Using MACE 0.3.16 with MACE-MPA-0, I obtained the density and lattice parameter c of 10 crystals of space group Fmmm that contain selenium, listed in the table below.

| crystal | density (g/cm³) | c (Å) |
|---|---|---|
| In2TeSe | 5.658 | 12.08 |
| Pd2SeO | 7.595 | 12.75 |
| Cs2Pd2PtSe4 | 5.975 | 14.76 |
| TeSe3 | 5.900 | 12.03 |
| GaAgTeSe | 6.349 | 11.99 |
| Cs2Pt3Se4 | 6.885 | 14.98 |
| Ga2TeSe | 5.385 | 11.50 |
| GaInTeSe | 5.492 | 11.87 |
| Cs2Pd3Se4 | 5.513 | 14.66 |
| Al2TeSe | 4.074 | 11.80 |

As a rule, though with some exceptions, I find a higher density for crystals whose lattice parameter c is larger. The tendency does not hold for Cs2Pd3Se4 and GaAgTeSe. The lattice parameter c of Cs2Pd3Se4 is larger (14.66 Å, against 11.99 Å for GaAgTeSe). Its density is lower (5.513 g/cm³, against 6.349 g/cm³). In this set, the density is highest for Pd2SeO and lowest for Al2TeSe. The density increases monotonically along Al2TeSe 4.074 g/cm³, Ga2TeSe 5.385 g/cm³, In2TeSe 5.658 g/cm³, where only one element changes down a group. I should add that these results say nothing about whether each crystal can actually be made. Some have not been made and exist only on paper.